The maximum atomic spin moment and gap between filled and empty levels given below were computed for 11 point defects in crystals that contain silicon at the LAK level, with VASP used for all runs. The structures used were not relaxed with the present method but had been relaxed earlier with PBEsol.

| crystal | crystal structure | defect | max. spin moment of an atom (μB) | gap between filled and empty levels (eV) |
|---|---|---|---|---|
| Ge2SiN4 | Imma | Ge vacancy (4-fold site), cell of 27 atoms | 0.09 | 0.000 |
| Si3N4 | P6_3/m | S-doped, cell of 28 atoms | 0.10 | 1.751 |
| Si3Ge | Pmn2_1 | Ge vacancy, +1.5% biaxial strain in the (001) plane, cell of 31 atoms | 0.17 | 0.000 |
| SiO2 | P4_12_12 | 12.5% B | 0.22 | 0.276 |
| SiGeN2O | P2_1 | 16.7% B | 0.33 | 0.160 |
| Si3Ge3N8 | C2 | O-doped, cell of 28 atoms | 0.38 | 1.187 |
| Si5GeN8 | I-4 | N interstitial, cell of 29 atoms | 0.38 | 0.880 |
| Si2GeN4 | Cc | Ge vacancy, cell of 27 atoms | 0.56 | 0.629 |
| SiGeO4 | P2_1 | F interstitial, cell of 25 atoms | 0.59 | 1.250 |
| HfSiGe2O8 | Cmmm | 12.5% N | 0.60 | 1.109 |
| Si2SnO6 | C2/c | Sn vacancy, cell of 35 atoms | 0.89 | 0.000 |

No clear relation between gap between filled and empty levels and maximum atomic spin moment is seen in this table.